The distance to the site's neighbours, maximum atomic spin moment and change in volume per atom of 7 point defects in crystals that contain nitrogen follow. They were calculated with the unnamed code, using r2SCAN.

```
crystal  crystal structure                      defect  mean distance to neighbours (Å)  max. spin moment of an atom (μB)  change in volume (%)
Mg3BN3            P6_3/mmc                      25% Ge                            1.778                               0.2                 2.585
TiCrN2                R-3m   W-doped, cell of 28 atoms                            2.125                               2.2                 0.626
ZnGeN2                P3m1  Sb-doped, cell of 36 atoms                            2.134                               0.1                 2.615
CuBC4N4              P-43m  Co-doped, cell of 40 atoms                            1.905                               2.0                −0.289
Hf3N4                I-43d  Cr-doped, cell of 28 atoms                            2.298                               2.0                −0.438
MgCN2                 R-3m  Se-doped, cell of 64 atoms                            1.721                               0.2                 3.233
GaN            zinc blende  Ag-doped, cell of 32 atoms                            2.178                               0.4                 1.978
```

In most cases a larger change in volume per atom goes with a smaller maximum atomic spin moment. This is a tendency, not a law. Compare W-doped TiCrN2 and Cr-doped Hf3N4. The change in volume per atom of W-doped TiCrN2 is larger: 0.626 % against −0.438 %. But its maximum atomic spin moment is larger: 2.2 μB against 2.0 μB. Se-doped MgCN2 has the largest change in volume per atom in the table, 3.233 %. Cr-doped Hf3N4 has the smallest change in volume per atom, −0.438 %.